All entries in the table come from PET-MAD-S 1.6 calculations in UPET and give the maximum zone-centre phonon frequency without LO shift, shear modulus and Poisson's ratio of 14 crystals of space group R3m.

| crystal | max. phonon at Γ, no LO shift (cm⁻¹) | shear modulus (GPa) | Poisson's ratio |
|---|---|---|---|
| HfTa2MoC4 | 649.66 | 148.6 | 0.257 |
| TiTa2NbN4 | 588.94 | 103.0 | 0.312 |
| Al3B2As2P3 | 729.64 | 63.5 | 0.226 |
| AlAuN2 | 699.45 | 45.7 | 0.370 |
| Si3Ge4Sn3 | 418.61 | 32.2 | 0.274 |
| Al4Sb3As | 354.91 | 29.9 | 0.268 |
| InBSb2 | 541.28 | 28.3 | 0.273 |
| AlGa3InSb5 | 315.79 | 25.7 | 0.268 |
| Zn6CdTe4Se3 | 229.33 | 23.9 | 0.293 |
| InAlSb2 | 307.83 | 22.5 | 0.290 |
| In4Au3P7 | 329.10 | 19.4 | 0.386 |
| NaLiBrCl | 310.65 | 15.4 | 0.265 |
| Mg5Te4S | 369.15 | 13.8 | 0.337 |
| Sr2LiPt | 396.68 | 11.9 | 0.284 |

Across the table, a higher maximum zone-centre phonon frequency without LO shift and a higher shear modulus generally occur together. Sr2LiPt runs against this trend: its maximum zone-centre phonon frequency without LO shift is higher than that of Zn6CdTe4Se3 (396.68 cm⁻¹ against 229.33 cm⁻¹), yet its shear modulus is lower (11.9 GPa against 23.9 GPa). The comparison of Mg5Te4S with AlGa3InSb5 also runs against the tendency. Mg5Te4S has a higher maximum zone-centre phonon frequency without LO shift, 369.15 cm⁻¹ compared with 315.79 cm⁻¹, while its shear modulus, 13.8 GPa, is lower than that of AlGa3InSb5, 25.7 GPa. Of all entries, HfTa2MoC4 has the highest shear modulus, at 148.6 GPa, and Sr2LiPt the lowest shear modulus, at 11.9 GPa.